Below you find the net spin moment per atom, volume per atom and band gap on the k-point mesh of 9 crystals that contain nickel. None of these values were measured. They were calculated with PBE+U in VASP 6.6.1. Zero stands for any gap under 0.1 eV. The column with the mean atomic mass needs no calculation. You can get it from the formula alone.

```
crystal    structure  net moment per atom (μB)  volume per atom (Å³)  mean atomic mass (u)  gap on the k-point mesh (eV)
Ni2HgO4       spinel                       0.3                 11.85                  54.6                           0.0
NaNiAgO2      Cmc2_1                       0.0                 12.43                  44.3                           0.6
Na2GaNiF7       Imma                       0.0                 12.85                  27.9                           4.7
Mn2NiO2F5        P-1                       0.9                 13.14                  29.6                           1.3
Ba3Ni2WO9   P6_3/mmc                       0.1                 13.64                  57.1                           0.0
V2NiCuO7          C2                       0.0                 13.96                  30.6                           0.8
Na5NiF8         C2/m                       0.2                 14.62                  23.3                           1.9
Eu2Zn5Ni5       Pmmm                       1.2                 16.12                  77.0                           0.0
Gd3Ni6Pb2      Im-3m                       2.0                 18.22                 112.6                           0.0
```

Let us compare averages. The 3 crystals that contain fluorine have a mean band gap on the k-point mesh of 2.6 eV. The rest have a mean band gap on the k-point mesh of 0.2 eV. The band gap on the k-point mesh and the mean atomic mass tend to move in opposite directions. Where the band gap on the k-point mesh is larger, the mean atomic mass is usually lower. A few crystals may not follow this. Not every crystal follows this trend. Compare Na2GaNiF7 with Na5NiF8. Na2GaNiF7 has the larger band gap on the k-point mesh of the two, 4.7 eV against 1.9 eV. Yet its mean atomic mass is higher, 27.9 u against 23.3 u.